# Computed mean nearest-neighbour distance and elastic constant C33 for a set of crystals that contain aluminium

The following table reports calculated mean nearest-neighbour distance and elastic constant C33 for 17 crystals that contain aluminium. The calculations were made with MACE-MPA-0, and MACE 0.3.16 was used throughout.

| crystal | structure | mean nearest-neighbour distance (Å) | C33 (GPa) |
|---|---|---|---|
| GdAlHg | P6_3/mmc | 2.8890 | 65.2 |
| EuYAl6Ru4 | P6/mmm | 2.6463 | 187.5 |
| LaAlAsP | P3m1 | 2.5526 | 100.6 |
| Al2GaIn3As6 | P-4m2 | 2.5443 | 82.0 |
| Al2Rh | P4/mmm | 2.5437 | 330.4 |
| Al5Co2PtRu2 | P4mm | 2.5399 | 321.3 |
| Al2NiCu | P4mm | 2.4764 | 255.8 |
| Al3NiCu | P3m1 | 2.4399 | 288.3 |
| ZrAlSiC | P4/mmm | 2.4077 | 175.3 |
| Al2Ga2AsP3 | R3m | 2.3885 | 158.2 |
| Al2Ni7Ge2 | P-6m2 | 2.3817 | 274.4 |
| Ti6ZnAlC2 | P4/mmm | 2.2377 | 258.7 |
| AlGaIn2Cd2O8 | R3m | 2.0432 | 252.4 |
| YAlGaBiO6 | R3 | 2.0224 | 172.4 |
| AlFeO3 | R32 | 1.9493 | 278.0 |
| NaAlH4 | I-4m2 | 1.7729 | 43.9 |
| AlBN2 | P3m1 | 1.6395 | 589.3 |

No clear relation between the mean nearest-neighbour distance and the elastic constant C33 can be discerned in this table. The mean elastic constant C33 is 113.6 GPa for the 3 crystals that contain arsenic, as against 249.5 GPa for the rest of the table.